Table of band gap and ionisation energy for films that contain carbon

The table below gives the band gap and ionisation energy for 12 films that contain carbon, all of them calculated with HSE06@PBE in GPAW. The structures used here had been relaxed with PBE in advance.

\begin{tabular}{lrrrr}
\hline
crystal & crystal structure & film & band gap (eV) & ionisation energy (eV) \\
\hline
K2PdC2(11-20) & P-3m1 & 10.4 Å & 2.14 & 3.5 \\
SiPbC2(11-20) & P6\_3mc & 6.8 Å & 0.94 & 4.0 \\
SnC(110) & zinc blende & 5.4 Å, H-capped & 3.06 & 5.2 \\
Na4ZrCO6(100) & C2 & 4.7 Å & 3.93 & 5.4 \\
SiC(10-10) & P6\_3mc & 8.1 Å, H-capped & 3.77 & 5.6 \\
NaLiC2(100) & Imm2 & 6.1 Å & 4.45 & 5.9 \\
NaC(110) & I4\_1/acd & 12.0 Å & 4.43 & 5.9 \\
BaCO3(11-20) & R3m & 5.4 Å & 5.62 & 6.7 \\
PbCO3(001) & Pnma & 4.3 Å & 4.85 & 7.0 \\
Si2CN4(100) & Aea2 & 5.5 Å & 4.94 & 7.3 \\
CaMgC4(010) & Cm & 3.7 Å & 4.67 & 7.6 \\
MgC2(001) & I4/mmm & 14.1 Å & 3.46 & 7.6 \\
\hline
\end{tabular}

As a rule, though not without exception, a crystal with a larger band gap also has a higher ionisation energy here. The trend breaks down for NaLiC2(100) relative to MgC2(001). Its band gap is larger, at 4.45 eV against 3.46 eV, but its ionisation energy is lower, at 5.9 eV against 7.6 eV. I also find the opposite behaviour for BaCO3(11-20) and CaMgC4(010), where the larger band gap belongs to BaCO3(11-20) (5.62 eV, compared with 4.67 eV for CaMgC4(010)) but the ionisation energy of BaCO3(11-20), 6.7 eV, is lower than the 7.6 eV obtained for CaMgC4(010).